# Net spin moment per atom and formation energy for a set of crystals that contain manganese

This table holds calculated net spin moment per atom and formation energy for 16 crystals that contain manganese. The calculations were done in VASP at the PBE level. The mean atomic mass is given by the formula of each crystal and was not computed. It should be remembered that not all of these crystals need be makeable. The calculations do not decide this, and some exist only on paper.

```
crystal      structure  net moment per atom (μB)  formation energy (eV/atom)  mean atomic mass (u)
Ta4MnP          P4/mcc                      0.00                      -0.352                   135
Mn2GaPb2          P4/m                      1.47                       0.371                   119
LuMnSi            Pnma                      0.00                      -0.561                    86
Mn6SnBi          P-6m2                      1.30                       0.246                    82
LaMnCuGe2        I-4m2                      0.72                      -0.501                    81
La2MnGa10       I4/mmm                      0.00                      -0.397                    79
Mn3Ru2Ge3         Cmcm                      0.00                       0.002                    73
Mn5In3B       P6_3/mcm                      1.61                       0.186                    70
La2MnAl6Au        P4mm                      0.36                      -0.454                    69
MnPBr           Pca2_1                      0.34                      -0.136                    55
MnGaNi3Si         Pmma                      0.00                      -0.359                    55
LaMn4P4           I4/m                      0.00                      -0.678                    54
Sc3Mn3SiGe2      P-62m                      0.69                      -0.616                    53
YMnS3         P6_3/mmc                      0.80                      -1.250                    48
Mn3FeP8           P2/m                      0.25                      -0.475                    39
YMnO3         P6_3/mmc                      0.80                      -2.675                    38
```

The mean net spin moment per atom is 0.15 μB for the 4 crystals that contain phosphorus and 0.65 μB for all others. For this set of crystals, the formation energy and the net spin moment per atom appear to vary independently of each other.